Listed here are 11 crystals of space group P-3m1 together with their shear modulus, elastic constant C33, elastic constant C12 and formation energy, each obtained from a PBEsol calculation in the unnamed plane-wave code.

```
crystal     shear modulus (GPa)  C33 (GPa)  C12 (GPa)  formation energy (eV/atom)
HfTi2C3                  184.14        480        132                     -0.9118
Zr3C2N                   183.38        469        123                     -1.3057
HfNbC2                   154.48        652        135                     -0.3432
TaNbC                    115.51        479        159                     -0.6091
Ba3ZrTi2O9               108.49        316        102                     -3.2750
TaMo2                    106.54        352        180                     -0.1131
Ba3ZrPb2O9                75.50        224         81                     -2.3098
LaAl2N3                   72.65        460        112                     -0.9679
AlCu2Pt                   69.42        308        135                     -0.1504
CuAu5Sn6                  25.28        166         84                     -0.1963
Cs5RbCl6                   6.86         20          9                     -2.0195
```

Of all entries, Ba3ZrTi2O9 has the lowest formation energy at -3.2750 eV/atom, and TaMo2 the highest at -0.1131 eV/atom. As a rule, though with some exceptions, the crystals with the higher formation energies also have the higher elastic constants C12.

CuAu5Sn6 goes against this trend. Its formation energy is higher than that of HfTi2C3, -0.1963 eV/atom against -0.9118 eV/atom. Yet its elastic constant C12 is lower, 84 GPa against 132 GPa. The 3 crystals that contain zirconium have a mean formation energy of -2.2968 eV/atom, and the others one of -0.6639 eV/atom.